**Band gap and formation energy in a set of crystals that contain scandium**

This brief collects calculated values of band gap and formation energy for 11 crystals that contain scandium. All calculations were done with AM05 in SIESTA 5.4.2.

```
crystal,structure,band gap (eV),formation energy (eV/atom)
Sc2GeTe3Se,Imm2,0.193,-0.912
LiSc,P4/mmm,0.000,0.268
ScAlO3,R-3c,3.965,-3.335
Y3ScO6,R3,4.608,-3.588
ScAlIn2O6,P-6m2,2.104,-2.464
Sc2RuBiO6,R3,0.000,-2.197
Sc2GaInSe6,P-3m1,0.000,-0.935
YScAl2O6,R32,4.062,-3.383
Sc2Al,P6_3/mmc,0.000,-0.347
ScV2N2Cl,P-6m2,0.000,-1.258
ScInO3,R-3,2.812,-2.484
```

On the whole, the band gap and the formation energy move in opposite directions: a larger band gap mostly goes with a lower formation energy. Compare Sc2GeTe3Se with Sc2RuBiO6: the band gap is 0.193 eV for Sc2GeTe3Se and 0.000 eV for Sc2RuBiO6, so Sc2GeTe3Se has the larger band gap. Its formation energy, however, is higher, −0.912 eV/atom against −2.197 eV/atom. On average, the band gap is 2.925 eV for the 6 crystals that contain oxygen, and 0.039 eV for the rest. Band gaps calculated with AM05 are usually smaller than measured ones.